Calculated band gap, electron affinity and ionisation energy for films that contain selenium

For 13 films that contain selenium, the table gives band gap, electron affinity and ionisation energy. Everything in it was computed with PW91 in VASP 6.6.1. The atomic positions and cells were relaxed with PBE first, and the calculations here were run on those structures.

| crystal | crystal structure | film | band gap (eV) | electron affinity (eV) | ionisation energy (eV) |
|---|---|---|---|---|---|
| ScSnSe2I(100) | I-4m2 | 9.0 Å | 1.393 | 4.3 | 5.7 |
| GaAgSe2(110) | I-42d | 8.6 Å | 1.294 | 4.4 | 5.7 |
| Cs2Se3(100) | Cmc2_1 | 8.1 Å | 1.106 | 3.3 | 4.4 |
| SnPb2SeS2(11-20) | P3m1 | 8.5 Å | 1.098 | 3.4 | 4.5 |
| GeSe2(010) | Fdd2 | 10.1 Å | 1.043 | 4.8 | 5.9 |
| SnPb2Se2S(11-20) | P3m1 | 8.6 Å | 1.003 | 3.5 | 4.5 |
| BiSbSe3(100) | Pnma | 17.4 Å | 0.936 | 4.4 | 5.4 |
| Sn5Se3S2(11-20) | R-3m | 8.4 Å | 0.893 | 3.8 | 4.7 |
| Pb3SeS2(100) | C2/m | 19.3 Å | 0.450 | 4.1 | 4.5 |
| Pb3TeSe2(010) | C2/m | 20.2 Å | 0.391 | 4.3 | 4.7 |
| Pb5Te2Se3(100) | C2/m | 6.5 Å | 0.358 | 4.3 | 4.6 |
| Pb4SeS3(10-10) | R-3m | 6.2 Å | 0.297 | 4.4 | 4.7 |
| CuBiTeSe(010) | Pmc2_1 | 13.1 Å | 0.161 | 4.5 | 4.7 |

The electron affinity ranges from 3.3 eV for Cs2Se3(100) up to 4.8 eV for GeSe2(010). Going up in electron affinity, the ionisation energy mostly goes up as well: a larger electron affinity tends to come with a higher ionisation energy. A case that breaks the pattern is CuBiTeSe(010). Its electron affinity is larger than that of ScSnSe2I(100) (4.5 eV vs. 4.3 eV), and still its ionisation energy is lower, 4.7 eV against 5.7 eV for ScSnSe2I(100). A further case is Pb5Te2Se3(100) versus Sn5Se3S2(11-20): with 4.3 eV against 3.8 eV, Pb5Te2Se3(100) has a larger electron affinity, but with 4.6 eV against 4.7 eV, its ionisation energy is lower. The mean electron affinity is 3.8 eV among the 4 crystals that contain tin and 4.3 eV among the remaining ones.